### Bulk modulus, Poisson's ratio, shear modulus and formation energy for a set of crystals that contain tungsten

The table below lists 18 crystals that contain tungsten with their bulk modulus, Poisson's ratio, shear modulus and formation energy, all calculated with r2SCAN in the unnamed plane-wave code.

| crystal | structure | bulk modulus (GPa) | Poisson's ratio | shear modulus (GPa) | formation energy (eV/atom) |
|---|---|---|---|---|---|
| HfWSi | P3m1 | 161 | 0.40 | 33.6 | 0.065 |
| TiTaAlW | F-43m | 188 | 0.35 | 62.4 | −0.160 |
| Ti3Al2W3 | R32 | 181 | 0.33 | 71.1 | −0.168 |
| Nb3Al2W3 | R32 | 211 | 0.31 | 89.1 | −0.145 |
| TaWMo2 | F-43m | 267 | 0.31 | 116.0 | −0.095 |
| TaW7 | P-4m2 | 301 | 0.31 | 131.3 | 0.073 |
| Ta2WN3 | P-6 | 330 | 0.31 | 146.6 | −0.888 |
| TiCo6W | P-6m2 | 275 | 0.28 | 144.2 | −0.007 |
| Ta3WC2 | P3m1 | 286 | 0.27 | 153.0 | −0.565 |
| Rb3W2Cl9 | P6_3/mmc | 16 | 0.27 | 8.7 | −1.584 |
| Ta2WN3 | R32 | 373 | 0.26 | 217.4 | −0.954 |
| Nb2WCN2 | P-6m2 | 326 | 0.25 | 198.1 | −0.744 |
| VWN2 | Imm2 | 379 | 0.23 | 247.3 | −0.859 |
| TiWC2 | P4/mmm | 332 | 0.21 | 234.7 | −0.547 |
| WGe2 | I4/mmm | 191 | 0.18 | 155.7 | 0.126 |
| NbWSi3Ge | P4mm | 196 | 0.17 | 164.7 | −0.294 |
| TaWSi2Ge2 | P4mm | 192 | 0.17 | 163.0 | −0.153 |
| WMoSiGe3 | Amm2 | 193 | 0.17 | 165.3 | −0.069 |

As a rule of thumb for this table, the higher the Poisson's ratio, the lower the shear modulus, although the trend is not strict. The trend does not hold for Nb3Al2W3 and Rb3W2Cl9. The Poisson's ratio is 0.31 for Nb3Al2W3 and 0.27 for Rb3W2Cl9, while the shear modulus is 89.1 GPa for Nb3Al2W3, which is higher than the 8.7 GPa of Rb3W2Cl9.